**A computational survey of defect formation energy and gap between filled and empty levels in molybdenum vacancies**

Using the unnamed code at the r2SCAN+D3(BJ) level, I obtained the defect formation energy and gap between filled and empty levels for 7 molybdenum vacancies, as tabulated below.

| crystal | crystal structure | defect | defect formation energy (eV) | gap between filled and empty levels (eV) |
|---|---|---|---|---|
| MoSeS | Pnma | Mo vacancy, cell of 23 atoms | 5.781 | 0.059 |
| Mo4Te3S5 | P3m1 | Mo vacancy (site 1 of 4), cell of 35 atoms | 4.141 | 0.000 |
| W2Mo2Se3S5 | P3m1 | Mo vacancy (site 2 of 2), cell of 35 atoms | 6.082 | 0.000 |
| WMoSe2S2 | Pm | Mo vacancy (site 2 of 2), cell of 23 atoms | 5.813 | 0.138 |
| WMo3Se6S2 | Cm | Mo vacancy (site 3 of 3), cell of 23 atoms | 5.355 | 0.000 |
| Mo2SeS3 | Pm | Mo vacancy (next to 4 S and 2 Se), cell of 35 atoms | 7.009 | 0.196 |
| W2Mo2TeS7 | P3m1 | Mo vacancy (site 1 of 2), cell of 35 atoms | 6.484 | 0.436 |

I observe a tendency for the defect formation energy to increase along with the gap between filled and empty levels, with some exceptions. Compare the Mo vacancy in MoSeS and the Mo vacancy in W2Mo2Se3S5. The gap between filled and empty levels of the Mo vacancy in MoSeS is larger (0.059 eV against 0.000 eV), but its defect formation energy is lower (5.781 eV against 6.082 eV), contrary to the tendency. The energies I report are for neutral defects, where the exchanged atoms come from or go to the pure elements.